## Distance to the site's neighbours and change in volume per atom of selected point defects in crystals that contain oxygen

Below, 11 point defects in crystals that contain oxygen with their distance to the site's neighbours and change in volume per atom, each value calculated at the PET-OMat-S level in UPET 0.3.1.

| crystal | crystal structure | defect | mean distance to neighbours (Å) | change in volume (%) |
|---|---|---|---|---|
| NbP2O7 | Pa-3 | V-doped, cell of 40 atoms | 2.0440 | -1.967 |
| SiO2 | rutile | 12.5% N, +1% biaxial strain in the (001) plane | 1.8216 | 1.058 |
| SnO2 | P4_2/mnm | Ga-doped, cell of 24 atoms | 2.0355 | -1.499 |
| Mg2ZnHgO4 | Pmmm | 25% Sb, +1% biaxial strain in the (100) plane | 2.4070 | 6.330 |
| Ag5Pb2O6 | P-31m | 16.7% N | 2.1842 | -1.349 |
| RbCOF3 | P2_1/c | 12.5% Ca | 3.0495 | -2.711 |
| GaInO3 | R-3 | 25% Pb | 2.3084 | 6.504 |
| PbO2 | Pa-3 | 25% Ge | 1.9608 | -9.062 |
| LiAlO2 | P4_12_12 | Ga-doped, cell of 32 atoms | 1.8618 | 1.004 |
| Zn2CdO3 | P6_3mc | N-doped, cell of 36 atoms | 1.9828 | 0.136 |
| HfO2 | P4_2/nmc | 6.25% N, +1% biaxial strain in the (001) plane | 2.0908 | -0.241 |

Distance to the site's neighbours ranges from 1.8216 Å for SiO2 with 12.5% N to 3.0495 Å for RbCOF3 with 12.5% Ca. Change in volume per atom and distance to the site's neighbours show no clear relation in this table.